### Computed values for crystals that contain sulfur: maximum atomic spin moment and volume per atom

Here is what I got for 10 crystals that contain sulfur. The table lists their maximum atomic spin moment and volume per atom, all calculated with PBE in GPAW.

```
crystal            max. spin moment of an atom (μB)  volume per atom (Å³)
Mn4GeS8 (F-43m)                                 1.0                  16.5
Mn2ZnS4 (spinel)                                2.0                  16.8
Cr4FeCuS8 (F-43m)                               3.1                  17.3
Mn5CdS6 (C2/m)                                  4.0                  17.6
NaLiMn2S4 (Pmm2)                                3.8                  17.6
V4GaS8 (F-43m)                                  1.2                  17.8
NaCrS2 (R-3m)                                   2.8                  18.1
NbVS4 (Cmmm)                                    0.9                  19.2
ScInFeS4 (Imma)                                 3.2                  21.2
Ba2CuS3 (P-6)                                   0.3                  35.5
```

As far as I can tell, the volume per atom doesn't follow the maximum atomic spin moment here, in either direction. The volume per atom ranges from 16.5 Å³ for Mn4GeS8 up to 35.5 Å³ for Ba2CuS3. Keep in mind that these calculations say nothing about whether every crystal here can be made. Some are only hypothetical.